**Crystals of three elements: volume per atom and refractive index**

Here we look at 9 crystals of three elements. Their volume per atom and refractive index were calculated in the unnamed code with r2SCAN, and the table below shows the results.

\begin{tabular}{lrr}
\hline
crystal & volume per atom (Å³) & long-wavelength refractive index \\
\hline
HfSiO4 (P-6m2) & 22.92 & 1.47 \\
NaLi2C3 (Imm2) & 14.44 & 1.67 \\
PbZrO3 (P4mm) & 14.63 & 2.36 \\
MgSiO3 (Cmcm) & 8.12 & 1.78 \\
Zr2SN2 (P6\_3/mmc) & 14.58 & 2.93 \\
GaI3O9 (P6\_3) & 14.73 & 1.96 \\
NaTaO2 (P6\_3/mmc) & 10.82 & 2.64 \\
Zn3PbS4 (P3m1) & 22.62 & 2.50 \\
YAlO3 (P6\_3/mmc) & 11.75 & 1.88 \\
\hline
\end{tabular}

A plot of the refractive index against the volume per atom would show the points scattered without a clear trend. Zr2SN2 and GaI3O9 have nearly equal volumes per atom, 14.58 Å³ and 14.73 Å³, yet quite different refractive indices, 2.93 and 1.96. The volume per atom ranges from 8.12 Å³ for MgSiO3 up to 22.92 Å³ for HfSiO4.